# Calculated maximum atomic spin moment and formation energy for crystals of space group Cmc2_1 that contain phosphorus

PBE calculations in VASP gave the maximum atomic spin moment and formation energy listed here for 11 crystals of space group Cmc2_1 that contain phosphorus.

```
crystal	max. spin moment of an atom (μB)	formation energy (eV/atom)
Ba2MnAsP	3.96	-0.801
VMn5P4	2.51	-0.518
Mn5NiP4	2.31	-0.509
V6As3P	0.00	-0.504
Co3SiP2	0.00	-0.487
Mn2Ni5P7	0.35	-0.466
Co2NiAs2P	0.00	-0.396
Mn4MoBP	2.57	-0.308
Co6As3P	0.60	-0.241
Mn6As3P	2.97	-0.222
Cr6As3P	2.45	-0.119
```

No clear trend connects formation energy with maximum atomic spin moment in this table. Similar formation energy does not mean similar maximum atomic spin moment: Mn5NiP4 and V6As3P have -0.509 eV/atom and -0.504 eV/atom, but 2.31 μB and 0.00 μB. Some of these crystals exist only on paper, and calculations like these cannot tell whether all of them can be made.